Using PBE as implemented in GPAW, we obtain the net spin moment per atom, electron affinity and ionisation energy of 11 single layers, shown in the table.

```json
[
  {"crystal": "Re2WS6", "net moment per atom (μB)": 0.130, "electron affinity (eV)": 4.32, "ionisation energy (eV)": 4.69},
  {"crystal": "V2WMoO10", "net moment per atom (μB)": 0.143, "electron affinity (eV)": 5.45, "ionisation energy (eV)": 5.66},
  {"crystal": "TiCl3", "net moment per atom (μB)": 0.250, "electron affinity (eV)": 5.15, "ionisation energy (eV)": 5.17},
  {"crystal": "VTeSe", "net moment per atom (μB)": 0.333, "electron affinity (eV)": 5.04, "ionisation energy (eV)": 5.24},
  {"crystal": "CrPSe4", "net moment per atom (μB)": 0.500, "electron affinity (eV)": 5.03, "ionisation energy (eV)": 5.26},
  {"crystal": "CdCoBr4", "net moment per atom (μB)": 0.500, "electron affinity (eV)": 5.47, "ionisation energy (eV)": 5.91},
  {"crystal": "MnFeP2Se6", "net moment per atom (μB)": 0.500, "electron affinity (eV)": 4.44, "ionisation energy (eV)": 4.89},
  {"crystal": "ScFeCl6", "net moment per atom (μB)": 0.625, "electron affinity (eV)": 6.61, "ionisation energy (eV)": 7.46},
  {"crystal": "NiBr2", "net moment per atom (μB)": 0.667, "electron affinity (eV)": 5.18, "ionisation energy (eV)": 6.03},
  {"crystal": "MnSb2Te2Se2", "net moment per atom (μB)": 0.714, "electron affinity (eV)": 4.48, "ionisation energy (eV)": 4.91},
  {"crystal": "MnBi2Se4", "net moment per atom (μB)": 0.714, "electron affinity (eV)": 4.65, "ionisation energy (eV)": 5.21}
]
```

Across the table, the net spin moment per atom does not follow the ionisation energy in any clear way.